Below are calculated density of states near the Fermi level and substitution energy for 14 point defects in crystals that contain platinum. Method: PBEsol, program: VASP 6.6.1.

```
crystal   crystal structure                                                                 defect  DOS within 0.4 eV of the Fermi level (states/eV per atom)  substitution energy (eV)
Al3CuPt                P3m1                                             Co-doped, cell of 30 atoms                                                        0.2                     -1.08
Au4Pt                  R-3m                                             Zn-doped, cell of 35 atoms                                                        0.3                     -0.83
VPt3             Cu3Au type                                             Nb-doped, cell of 32 atoms                                                        1.0                     -0.55
Pt2SiGe                  Pm                                             Pd-doped, cell of 32 atoms                                                        0.3                      0.00
NiPtAs4              P2_1/c                                             Sn-doped, cell of 24 atoms                                                        0.3                      0.50
V3Pt                  Pm-3n                                             Mo-doped, cell of 32 atoms                                                        1.2                      0.50
PdPtTe4                P2/m                                             Mn-doped, cell of 24 atoms                                                        0.5                      0.87
Al3NiPt                  Cm  Zn-doped, −0.5% biaxial strain in the (11-20) plane, cell of 30 atoms                                                        0.3                      0.88
Nb3Pt                 Pm-3n                                             Au-doped, cell of 32 atoms                                                        1.1                      1.17
Pt4Si3Ge                 Pm                                             Cu-doped, cell of 32 atoms                                                        0.3                      1.24
AlPtMo6                Pm-3                                             Cu-doped, cell of 32 atoms                                                        0.7                      1.38
PtSn              NiAs type                                             Ga-doped, cell of 32 atoms                                                        0.4                      1.46
LaPt5                P6/mmm                                             Ba-doped, cell of 36 atoms                                                        0.6                      1.60
PtSb2                  Pa-3                                             Cu-doped, cell of 24 atoms                                                        0.3                      1.91
```

There is no clear trend linking density of states near the Fermi level to substitution energy among these crystals.

Note on the defects: they are neutral, and atoms are exchanged with the pure elements in the energies.